Crystals that contain magnesium: mean nearest-neighbour distance, formation energy, density and band gap

Calculations with PBE, performed in VASP 6.6.1, provide the mean nearest-neighbour distance, formation energy, density and band gap of 12 crystals that contain magnesium, which are shown in the table.

```
crystal                mean nearest-neighbour distance (Å)  formation energy (eV/atom)  density (g/cm³)  band gap (eV)
LiMgCd (half-Heusler)                                2.819                      0.0660             3.46          0.000
Mg3Ag (P6_3/mmc)                                     3.007                     -0.1286             3.72          0.000
MgHg3SeS3 (R3m)                                      2.564                     -0.4493             6.19          0.000
MgZn2Se3 (P3m1)                                      2.503                     -0.8763             4.39          1.412
Mg3ZnSeS3 (Amm2)                                     2.428                     -1.2253             2.80          2.370
Mg2Co3HgO6 (P3m1)                                    2.071                     -1.2496             6.74          0.000
MgCuO2 (Cm)                                          1.971                     -1.4967             4.14          0.000
MgZn2CdO4 (R3m)                                      2.014                     -1.5964             5.13          0.531
MgIn2SiO6 (P-6m2)                                    1.925                     -1.9063             5.31          0.307
MgSi2GeO6 (R3)                                       1.824                     -2.2927             3.15          3.568
Mg3ZnO4 (R3m)                                        2.131                     -2.3093             4.27          2.323
MgSc2Si2O8 (P-3c1)                                   1.726                     -2.9978             2.86          4.862
```

The formation energy and the mean nearest-neighbour distance tend to rise together: most crystals with a higher formation energy also have a larger mean nearest-neighbour distance. A case that does not fit is that of MgCuO2 and Mg3ZnO4. The formation energy is -1.4967 eV/atom for MgCuO2 and -2.3093 eV/atom for Mg3ZnO4, and the mean nearest-neighbour distance is 1.971 Å and 2.131 Å, so the crystal with the higher formation energy here has the smaller mean nearest-neighbour distance. The mean formation energy is -1.9784 eV/atom among the 7 crystals that contain oxygen and -0.5227 eV/atom among those that do not. With PBE, calculated volumes are usually a little larger than measured ones. The densities are correspondingly slightly too low.